For 10 single layers we calculated the electron affinity and minimum direct gap with HSE06@PBE in GPAW 26.7.0, and the results are gathered in the table below. The geometries were taken from an earlier relaxation with rev-vdW-DF2.

```
crystal,electron affinity (eV),minimum direct gap (eV)
PdSeO3,3.753,2.834
ZrSe2,4.702,2.167
WS2,3.451,2.425
GaSBr,4.690,2.392
PtSnP2Se6,4.290,1.596
GeSiO3,1.188,5.746
GeC,2.405,2.842
Ge2PBr,3.999,1.751
GeBi2Te4,3.993,1.475
GeI2,3.375,3.275
```

Of all the crystals in the table, ZrSe2 has the largest electron affinity at 4.702 eV, while GeSiO3 has the smallest at 1.188 eV. Sorting the table by minimum direct gap shows the electron affinity mostly falling, so crystals with a larger minimum direct gap usually have a smaller electron affinity. The tendency does not hold for ZrSe2 and GeBi2Te4. Although the minimum direct gap of ZrSe2 is larger (2.167 eV against 1.475 eV), its electron affinity is larger than that of GeBi2Te4 (4.702 eV against 3.993 eV). For the 5 crystals that contain germanium, the electron affinity averages 2.992 eV, whereas the other crystals come to 4.177 eV on average.